Below are 10 point defects in crystals that contain cadmium with their distance to the site's neighbours and change in volume per atom. The values come from calculations with WC, run in SIESTA 5.4.2.

| crystal | crystal structure | defect | mean distance to neighbours (Å) | change in volume (%) |
|---|---|---|---|---|
| ZnCd2HgSe3S | Pm | As-doped, cell of 32 atoms | 2.52 | -0.579 |
| ZnCd4Se2S3 | R3m | 8.33% Al | 2.32 | -0.160 |
| ZnCdO2 | R3m | F-doped, cell of 28 atoms | 2.26 | 0.804 |
| CdO | rock salt | 12.5% As | 2.54 | 8.651 |
| HgCdTe2 | R3m | 25% In | 2.89 | 2.066 |
| ZnCdC2O6 | R-3 | 25% Ga | 1.78 | 5.081 |
| Li2CdAu | Heusler | 25% Hg | 2.77 | 1.762 |
| ZnCd4Se5 | I-4m2 | 20% P | 2.53 | -2.890 |
| Zn4CdS5 | I-4m2 | 25% Li | 2.44 | 1.280 |
| Li6Tl5Cd | P3m1 | 4.17% Al | 2.96 | 0.407 |

The change in volume per atom varies without a clear pattern as the distance to the site's neighbours changes. The mean distance to the site's neighbours is 2.31 Å for the crystals that contain zinc. There are 6 of them. The mean for all other crystals is 2.79 Å. The distance to the site's neighbours ranges from 1.78 Å for ZnCdC2O6 with 25% Ga to 2.96 Å for Li6Tl5Cd with 4.17% Al. As-doped ZnCd2HgSe3S and CdO with 12.5% As have nearly the same distance to the site's neighbours, 2.52 Å and 2.54 Å. Their change in volume per atom differs clearly: -0.579 % against 8.651 %.